Calculated values of volume per atom and density are tabulated for 6 crystals that contain oxygen. The method is PET-OMat-S and the program UPET. The mean atomic mass needs no calculation beyond the formula itself.

```
crystal     structure  volume per atom (Å³)  mean atomic mass (u)  density (g/cm³)
PbBiClO2         Cmcm                 20.51                 96.73             7.83
FeBiSO2          P4mm                 16.90                 65.78             6.46
Li2HfWO6           C2                 12.64                 47.22             6.20
Fe2TeO6      P4_2/mnm                 11.21                 37.25             5.52
Ba2Li3LaO7       Pmmm                 14.28                 42.03             4.89
Sc2SeO2        I4/mmm                 15.07                 40.18             4.43
```

PbBiClO2 has the largest volume per atom in the table (20.51 Å³) and Fe2TeO6 the smallest (11.21 Å³). On the whole, the mean atomic mass is higher where the volume per atom is larger. The tendency does not hold for Sc2SeO2 and Li2HfWO6. Although Sc2SeO2 has the larger volume per atom of the two (15.07 Å³, 12.64 Å³), its mean atomic mass of 40.18 u is lower than the 47.22 u of Li2HfWO6.